Calculations with PET-OMAD-S in UPET 0.3.1 give the longitudinal speed of sound, formation energy and Poisson's ratio listed below for 11 crystals of space group Pm-3m that contain selenium.

```
crystal,longitudinal speed of sound (km/s),formation energy (eV/atom),Poisson's ratio
La4P3Se,4.1,-1.577,0.350
Sn3PbSe4,3.4,-0.463,0.304
Pb4TeSe3,3.0,-0.466,0.301
BaPb3Se4,3.2,-0.888,0.300
CdPb3Se4,3.2,-0.480,0.299
K8Se3S,3.6,-1.087,0.293
Sc4SeS3,6.5,-1.930,0.279
Na8Se3S,4.3,-1.045,0.264
Sr4TeSe3,4.1,-1.965,0.261
Sr3MgSe4,4.3,-1.783,0.248
Li8Se3S,5.1,-1.281,0.199
```

Crystals with a higher formation energy tend to have a lower longitudinal speed of sound. One exception concerns Li8Se3S and Sr4TeSe3. The formation energy is higher for Li8Se3S (-1.281 eV/atom) than for Sr4TeSe3 (-1.965 eV/atom), while the longitudinal speed of sound of Li8Se3S, at 5.1 km/s, is higher than that of Sr4TeSe3, at 4.1 km/s. Although the formation energy of Sc4SeS3 (-1.930 eV/atom) is close to that of Sr4TeSe3 (-1.965 eV/atom), their longitudinal speed of sound differs clearly: 6.5 km/s against 4.1 km/s. Of all crystals listed, Sn3PbSe4 has the highest formation energy (-0.463 eV/atom), while Sr4TeSe3 has the lowest (-1.965 eV/atom).